# Calculated formation energy and mean nearest-neighbour distance for crystals of space group I-4m2

The table lists the formation energy and mean nearest-neighbour distance of 14 crystals of space group I-4m2, calculated with MACE-MPA-0+D3(BJ) in MACE.

```
crystal	formation energy (eV/atom)	mean nearest-neighbour distance (Å)
Be4CdSe5	-0.708	2.2775
Hf2TiSiO8	-3.412	1.7894
AlGa4As5	-0.342	2.4535
AlGa4N5	-0.809	1.9316
RbInH4	-0.102	1.9735
AlGa4Sb5	-0.107	2.6516
ZrHfGe2O8	-2.776	1.8182
Zr2TiSiO8	-3.318	1.7961
HfGeSn2O8	-1.938	1.9437
Hf2SiPbO8	-2.757	1.8816
Y2AsPO8	-2.932	1.7461
ZrHfSi2O8	-3.394	1.7179
Al4GaP5	-0.549	2.3569
LaTaGe2O8	-2.516	1.8498
```

Across the table, mean nearest-neighbour distance and formation energy tend to increase together: crystals with a larger mean nearest-neighbour distance mostly have a higher formation energy. AlGa4As5 and RbInH4 depart from this tendency. AlGa4As5 has the larger mean nearest-neighbour distance (2.4535 Å against 1.9735 Å), yet its formation energy (−0.342 eV/atom) is lower than that of RbInH4 (−0.102 eV/atom). The mean nearest-neighbour distance of AlGa4Sb5, 2.6516 Å, is the largest mean nearest-neighbour distance in the set. At the other end lies ZrHfSi2O8, with 1.7179 Å. For RbInH4 and HfGeSn2O8, the mean nearest-neighbour distance is almost the same (1.9735 Å versus 1.9437 Å), whereas the formation energy differs distinctly (−0.102 eV/atom versus −1.938 eV/atom).